For 10 crystals that contain sulfur, the table gives the effective electron masses as calculated with mTASK. The calculations were run in VASP 6.6.1. These values were computed on structures that had already been relaxed with PBEsol. The mean atomic mass in the table is not a result of the calculations. It follows directly from the formula.

```
crystal              mean atomic mass (u)  electron mass (mₑ)
ZnAu2SiS4 (I-4)                        77               0.212
Ga2AgAuS4 (P222_1)                     72               0.178
LaNbS4 (C2/c)                          60               0.504
Na6SeS2 (I4/mmm)                       31               0.391
Ga2AgAsSeS (C222_1)                    72               0.151
Ga2AgAuS4 (I-4)                        72               0.178
ZnAg2SiS4 (I-4)                        55               0.270
Mg2Zn3CdS6 (P31m)                      46               0.271
GaAuS2 (I-42d)                         83               0.123
Zn3Al3As2PS3 (Cm)                      46               0.259
```

- Looking down the columns, the crystals with the larger effective electron mass usually have the lower mean atomic mass.
- Compare LaNbS4 and Zn3Al3As2PS3: the effective electron mass is larger for LaNbS4 (0.504 mₑ, against 0.259 mₑ), but the mean atomic mass is higher (60 u, against 46 u).
- ZnAu2SiS4 and Ga2AgAsSeS go against the tendency as well: ZnAu2SiS4 has the larger effective electron mass (0.212 mₑ against 0.151 mₑ), yet its mean atomic mass of 77 u is higher than the 72 u of Ga2AgAsSeS.